## How elemental crystals differ in density and volume per atom

Here are 13 elemental crystals, with their density and volume per atom as calculated with PBE+D4 using VASP.

```
crystal  structure  density (g/cm³)  volume per atom (Å³)
Ir             fcc             22.6                  14.1
Ir            C2/m             22.4                  14.2
Re        P6_3/mmc             21.1                  14.7
Rh             fcc             12.6                  13.6
Tc             hcp             11.4                  14.1
Pb             fcc             11.3                  30.5
Ni             bcc             10.4                   9.3
Sb             hcp              7.8                  25.9
Sn          I4/mmm              7.4                  26.8
Te            Cmmm              7.0                  30.2
Al             P-1              2.8                  15.8
C             C2/m              2.3                   8.7
Mg             fcc              1.8                  22.7
```

No clear pattern links density and volume per atom among these crystals. The rule behind every density here is short. Take the mean atomic mass in u, divide it by the volume per atom in Å³, and multiply by 1.6605 to get g/cm³. With a density of 11.4 g/cm³ against 11.3 g/cm³, Tc and Pb are close in that respect. Their volumes per atom are not, at 14.1 Å³ and 30.5 Å³.